For 10 crystals of space group P4/mmm, the Fermi velocity and density of states near the Fermi level were calculated with PBE, using Elk, and are listed in the table. The crystal structures had been relaxed with PBEsol before these calculations. The mean atomic mass comes from the formula of each crystal rather than from the calculations.

<table>
<tr><th>crystal</th><th>mean atomic mass (u)</th><th>mean Fermi velocity (×10⁵ m/s)</th><th>DOS within 0.2 eV of the Fermi level (states/eV per atom)</th></tr>
<tr><td>AlTlAs2</td><td>95.3</td><td>8.6</td><td>0.38</td></tr>
<tr><td>ZnNiCu2</td><td>62.8</td><td>6.3</td><td>0.28</td></tr>
<tr><td>Be2PtRu</td><td>78.5</td><td>4.9</td><td>0.59</td></tr>
<tr><td>LiAgSe</td><td>64.6</td><td>4.8</td><td>0.17</td></tr>
<tr><td>TiNiSi2</td><td>40.7</td><td>4.3</td><td>0.48</td></tr>
<tr><td>Hf2VRu</td><td>127.2</td><td>3.6</td><td>1.27</td></tr>
<tr><td>NbCu2Ir</td><td>103.1</td><td>3.5</td><td>0.95</td></tr>
<tr><td>TaCo2Rh</td><td>100.4</td><td>3.2</td><td>0.80</td></tr>
<tr><td>Hf2VCo</td><td>116.7</td><td>3.0</td><td>1.11</td></tr>
<tr><td>V2CrFe</td><td>52.4</td><td>2.5</td><td>0.60</td></tr>
</table>

As a rule, the density of states near the Fermi level is lower where the Fermi velocity is higher, though the trend is not strict. Compare Hf2VRu with V2CrFe: the Fermi velocity is 3.6 ×10⁵ m/s for Hf2VRu and 2.5 ×10⁵ m/s for V2CrFe, so Hf2VRu has the higher Fermi velocity. Its density of states near the Fermi level, however, is higher, 1.27 states/eV per atom against 0.60 states/eV per atom. The Fermi velocity ranges from 2.5 ×10⁵ m/s for V2CrFe to 8.6 ×10⁵ m/s for AlTlAs2. Taking only the 3 crystals that contain vanadium, the Fermi velocity averages 3.0 ×10⁵ m/s. The remaining crystals average 5.1 ×10⁵ m/s.